For 9 nitrogen-doped crystals, the density of states near the Fermi level and maximum atomic spin moment were calculated with PBEsol using the unnamed code, and the results are collected in the table below.

| crystal | crystal structure | defect | DOS within 0.4 eV of the Fermi level (states/eV per atom) | max. spin moment of an atom (μB) |
|---|---|---|---|---|
| MnCo3O4 | Cmmm | N-doped, cell of 24 atoms | 0.9 | 3.4 |
| Fe2B | I4/mcm | N-doped, cell of 24 atoms | 0.9 | 1.8 |
| NbMnC | Pnc2 | N-doped, cell of 24 atoms | 0.7 | 1.8 |
| La3Ni2O6 | I4/mmm | N-doped, cell of 33 atoms | 0.6 | 0.4 |
| CaRuO3 | Pnma | N-doped, cell of 40 atoms | 0.6 | 0.9 |
| AlRuO4 | P2_1/c | N-doped, cell of 36 atoms | 0.5 | 0.6 |
| CaIrO3 | Cmcm | N-doped, cell of 30 atoms | 0.5 | 0.3 |
| MnCrO4 | Cmmm | N-doped, cell of 24 atoms | 0.4 | 2.1 |
| Mg6ZnCrO8 | P4/mmm | N-doped, cell of 32 atoms | 0.0 | 2.7 |

No clear connection between the density of states near the Fermi level and the maximum atomic spin moment can be discerned in these data.